Notes on crystals of space group Im-3m: bulk modulus and longitudinal speed of sound

We look at 8 crystals of space group Im-3m in this table. The bulk modulus and longitudinal speed of sound were calculated with PBE, using SIESTA.

| crystal | bulk modulus (GPa) | longitudinal speed of sound (km/s) |
|---|---|---|
| Cs4I3Cl | 15.33 | 2.44 |
| Cs4I3Br | 15.97 | 2.48 |
| Cs4IBr3 | 16.78 | 2.52 |
| Cs4ICl3 | 18.28 | 2.71 |
| Mg3ScAg4 | 68.97 | 4.23 |
| MgSc3Ag4 | 79.94 | 4.44 |
| Al4RhRu3 | 200.04 | 6.60 |
| Al4RhIr3 | 221.62 | 5.50 |

Crystals with a higher longitudinal speed of sound tend to have a higher bulk modulus as well. The tendency does not always hold. For Al4RhRu3 the longitudinal speed of sound is 6.60 km/s, for Al4RhIr3 it is 5.50 km/s. The bulk modulus of Al4RhRu3 is 200.04 GPa, which is lower than the 221.62 GPa of Al4RhIr3.